### Calculated density, mean nearest-neighbour distance and band gap of crystals that contain tin

We calculated the density, mean nearest-neighbour distance and band gap of 14 crystals that contain tin with MS-B86bl as implemented in VASP 6.6.1, and the table that follows reports the values obtained. No calculation was needed for the mean atomic mass, which is obtained directly from the chemical formula.

| crystal | structure | density (g/cm³) | mean nearest-neighbour distance (Å) | mean atomic mass (u) | band gap (eV) |
|---|---|---|---|---|---|
| Ag8Sn | I4/mmm | 10.19 | 2.892 | 109.07 | 0.000 |
| SiSn | P3m1 | 4.42 | 2.614 | 73.40 | 0.603 |
| SnPbTeSe | Pm | 6.81 | 2.927 | 133.12 | 0.424 |
| BaSnO3 | cubic perovskite | 6.98 | 2.256 | 60.81 | 0.879 |
| Au8Sn | I4/mmm | 17.72 | 2.901 | 188.27 | 0.000 |
| Zn2Sn | antifluorite | 6.40 | 2.760 | 83.16 | 0.000 |
| SnPbSe2 | R3m | 6.75 | 2.902 | 120.96 | 0.653 |
| SnO2 | rutile | 6.71 | 2.082 | 50.24 | 1.149 |
| Sn3Te2Se | I4/mmm | 6.28 | 3.059 | 115.05 | 0.000 |
| TiSnO4 | I4_1md | 5.51 | 1.987 | 38.43 | 2.086 |
| Zr3Sn | I4/mmm | 7.26 | 3.073 | 98.10 | 0.000 |
| SiSn6O8 | F-43m | 5.12 | 1.957 | 57.89 | 1.532 |
| PtSn2 | Pnnm | 10.43 | 2.682 | 144.17 | 0.000 |
| SnPbTe2 | R3m | 6.99 | 3.081 | 145.28 | 0.327 |

The calculated mean nearest-neighbour distance reaches its largest value for SnPbTe2, namely 3.081 Å, and its smallest for SiSn6O8, namely 1.957 Å. On the whole, the mean nearest-neighbour distance is larger where the mean atomic mass is higher, even if not every pair of crystals follows this pattern. An exception to the trend appears when PtSn2 is compared with Zr3Sn. The mean atomic mass of PtSn2, 144.17 u, is higher than that of Zr3Sn, 98.10 u, and still its mean nearest-neighbour distance is smaller, 2.682 Å against 3.073 Å.